I run PBEsol calculations in GPAW 26.7.0 for 17 point defects in crystals that contain silicon, and the table shows the resulting distance to the site's neighbours and change in volume per atom.

```
crystal    crystal structure                                                                defect  mean distance to neighbours (Å)  change in volume (%)
Si5Sn                   P3m1                                            Co-doped, cell of 24 atoms                           2.1912                  −2.5
Si5Pb                   P3m1                                            Al-doped, cell of 24 atoms                           2.4112                  −2.1
Si3Ge5Sn2               Imm2                                                                 10% P                           2.3667                  −1.2
SiGe7                  P-4m2                                             P-doped, cell of 32 atoms                           2.3856                  −0.2
Li15Si4                I-43d                                            As-doped, cell of 38 atoms                           2.7598                  −0.1
ZrSiC2                   R3m                                            Hf-doped, cell of 28 atoms                           2.1314                  −0.1
Si3Ge                   P3m1                                                              2.78% Ga                           2.3974                   0.4
SiGe2                   P3m1  Al-doped, +4.5% biaxial strain in the (0001) plane, cell of 24 atoms                           2.5017                   0.4
SiSn                    P3m1                                            Pb-doped, cell of 24 atoms                           2.8104                   0.5
SiC                   P6_3mc                                                              4.17% Al                           1.9893                   0.7
TaSiAs                P4/nmm                                            Hf-doped, cell of 24 atoms                           2.7131                   1.0
Si3Ge2Sn                P3m1    Bi-doped, +1% biaxial strain in the (0001) plane, cell of 24 atoms                           2.6786                   1.2
YFe2Si2               I4/mmm                                            Pt-doped, cell of 25 atoms                           2.3776                   1.4
SiO2                   I-4m2                                                                10% Bi                           2.0994                   1.4
Si5Ge2C3                Imm2                                                                20% Ga                           2.0220                   1.6
Si5GeSnC5                 Cm                                            Sb-doped, cell of 36 atoms                           2.1099                   2.2
SiGe                    P3m1                                                              12.5% Sb                           2.6901                   3.9
```

SiGe with 12.5% Sb has the largest change in volume per atom in the table, 3.9 %, and Co-doped Si5Sn the smallest, −2.5 %. In this table, the distance to the site's neighbours does not follow the change in volume per atom in any clear way.